This table collects calculated minimum optical phonon frequency, maximum zone-centre phonon frequency without LO shift and mean nearest-neighbour distance for 11 crystals of four elements. The method throughout is PBEsol, and the program is VASP.

```
crystal,structure,min. optical phonon at Γ (cm⁻¹),"max. phonon at Γ, no LO shift (cm⁻¹)",mean nearest-neighbour distance (Å)
Al3GaIn2Sb6,P3m1,25.9,317.6,2.69
KNaAl2Ge2,P4mm,69.1,320.5,2.81
MgZnAsF,P-6m2,-130.7,321.0,2.34
Ba6SbPN2,P4/mmm,-177.0,353.3,2.93
CaLiAgS2,I-4m2,-93.7,387.9,2.73
Al3Ga3AsP5,P3m1,44.0,461.2,2.37
Li5AgSO2,P4/mmm,114.9,607.0,2.01
AlInSbN,P3m1,60.5,661.2,2.16
AlIn2AsN2,Imm2,99.6,661.9,2.07
CaAlInO4,R3m,86.7,705.3,2.00
Rb2TaNbO6,P4/mmm,-223.8,765.1,2.18
```

As a rule, crystals with a larger mean nearest-neighbour distance have a lower maximum zone-centre phonon frequency without LO shift, though the tendency is not strict. Compare Ba6SbPN2 with Al3GaIn2Sb6: the mean nearest-neighbour distance of Ba6SbPN2 is larger (2.93 Å against 2.69 Å), while its maximum zone-centre phonon frequency without LO shift is higher (353.3 cm⁻¹ against 317.6 cm⁻¹). This runs against the tendency. Of the crystals listed, Ba6SbPN2 has the largest mean nearest-neighbour distance, at 2.93 Å, and CaAlInO4 has the smallest mean nearest-neighbour distance, at 2.00 Å. When checking the phonon frequencies below, look first for negative entries. Each of them marks an imaginary frequency, which means the structure is not stable in the form listed.